The table lists elastic constant C12 and density of states at the Fermi level for 8 crystals that contain oxygen. We compute all values with PBE in the unnamed plane-wave code.

```
crystal	structure	C12 (GPa)	DOS at the Fermi level (states/eV per atom)
YCd4PO4	P4/mmm	86.5	0.0
Ba2TiPbO6	P4/mmm	72.8	0.0
BaSnTeO2	P4/mmm	78.5	0.4
SrRuO3	cubic perovskite	90.5	0.4
VO2	rutile	206.9	0.5
NbO2	P4_2/mnm	231.8	0.5
WSO6	P4/mmm	24.8	0.6
Ag2O	CdI2 type	65.4	0.7
```

Among these crystals, NbO2 shows the highest elastic constant C12 (231.8 GPa), while WSO6 shows the lowest (24.8 GPa). For this set, knowing the density of states at the Fermi level tells us little about the elastic constant C12.